### Densities of states near the Fermi level of crystals of two elements

For 17 crystals of two elements, the densities of states near the Fermi level were calculated with SCAN, using VASP, and the results are collected in the following table. Before the present calculations, all structures were relaxed with r2SCAN. The mean atomic mass is not a result of the calculations. It follows directly from the chemical formula.

| crystal | DOS within 0.2 eV of the Fermi level (states/eV per atom) | mean atomic mass (u) |
|---|---|---|
| ZrMn2 (cubic Laves) | 1.22 | 67.03 |
| Ru3Mo2 (P-3m1) | 0.91 | 99.02 |
| IrRu3 (P-3m1) | 0.76 | 123.86 |
| AlRe3 (Cmcm) | 0.67 | 146.40 |
| InNi2 (P6_3/mmc) | 0.65 | 77.40 |
| W2Mo (Cmme) | 0.46 | 154.54 |
| Zr2N (rutile) | 0.46 | 65.48 |
| Nb2Se3 (P2_1/m) | 0.45 | 84.55 |
| AlNi (CsCl type) | 0.40 | 42.84 |
| In2Cu (I4/mcm) | 0.35 | 97.73 |
| Cu5Sn (R32) | 0.27 | 72.74 |
| Re3C (Cmcm) | 0.25 | 142.66 |
| TaO2 (I4_1/amd) | 0.21 | 70.98 |
| Si7Sn3 (I-4m2) | 0.12 | 55.27 |
| In2Ru (Fddd) | 0.10 | 110.24 |
| Ge5Sn3 (P-43m) | 0.04 | 89.91 |
| Ge3Sn (P6_3mc) | 0.04 | 84.15 |

Of the crystals in the table, 4 contain tin. Their mean density of states near the Fermi level is 0.12 states/eV per atom, and that of the others 0.53 states/eV per atom. For this set, the density of states near the Fermi level and the mean atomic mass appear to be unrelated.